# Calculated Fermi velocity and density of states near the Fermi level of crystals of three elements

Calculated values of Fermi velocity and density of states near the Fermi level for 7 crystals of three elements are collected in the table. The calculations used LDA+SOC in GPAW. All structures come from an earlier relaxation with PBE, a different method. The column of mean atomic mass follows from the formula alone.

| crystal | structure | mean Fermi velocity (×10⁵ m/s) | mean atomic mass (u) | DOS within 0.2 eV of the Fermi level (states/eV per atom) |
|---|---|---|---|---|
| Zr2CuOs | P4/mmm | 3.17 | 109 | 0.8 |
| TiNbGe2 | Pmm2 | 4.97 | 72 | 0.5 |
| TiWGe2 | Pmm2 | 5.27 | 94 | 0.4 |
| Ga2AuPd | Heusler | 8.86 | 111 | 0.3 |
| GaInSb2 | C2/m | 9.23 | 107 | 0.4 |
| LiGa2Au | Heusler | 10.00 | 86 | 0.3 |
| Ga2AgAu | Heusler | 11.01 | 111 | 0.4 |

The Fermi velocity is highest for Ga2AgAu (11.01 ×10⁵ m/s) and lowest for Zr2CuOs (3.17 ×10⁵ m/s). In most cases, the Fermi velocity is lower where the density of states near the Fermi level is higher.

Against the trend, the Fermi velocity of Ga2AgAu (11.01 ×10⁵ m/s) is higher than that of Ga2AuPd (8.86 ×10⁵ m/s), even though the density of states near the Fermi level of Ga2AgAu is higher, 0.4 states/eV per atom against 0.3 states/eV per atom. The 4 crystals that contain gallium have a mean Fermi velocity of 9.78 ×10⁵ m/s, the others one of 4.47 ×10⁵ m/s.